Listed below are 10 films that contain lutetium, each with its band gap and mean nearest-neighbour distance, all calculated with PBE as implemented in Quantum ESPRESSO 7.5.

| crystal | crystal structure | film | band gap (eV) | mean nearest-neighbour distance (Å) |
|---|---|---|---|---|
| LuTaO4(001) | P2/c | 7.9 Å | 3.235 | 1.938 |
| LuYV2O8(100) | I-4m2 | 7.1 Å | 3.068 | 1.794 |
| NaLuO2(001) | I4_1/amd | 5.0 Å | 2.825 | 2.171 |
| Lu2Sc2SO5(001) | – | 12 Å, S at the surface | 1.687 | 2.159 |
| LuN(001) | rock salt | 4.7 Å | 0.772 | 2.208 |
| Lu2Sc2SeO5(001) | – | 12 Å, Se at the surface | 0.531 | 2.173 |
| Lu2Sc3N5(010) | Immm | 6.9 Å | 0.257 | 2.236 |
| LuSe(110) | rock salt | 8.0 Å | 0.000 | 2.777 |
| LaLu2Se3(001) | – | 9 Å, Lu at the surface | 0.000 | 2.866 |
| LuBi(001) | rock salt | 6.2 Å | 0.000 | 3.095 |

The mean nearest-neighbour distance ranges from 1.794 Å for LuYV2O8(100) to 3.095 Å for LuBi(001). The table shows a broad inverse tendency: where the band gap is larger, the mean nearest-neighbour distance is usually smaller. LuTaO4(001) departs from this trend. Its band gap is larger than that of LuYV2O8(100) (3.235 eV against 3.068 eV), yet its mean nearest-neighbour distance is larger (1.938 Å against 1.794 Å).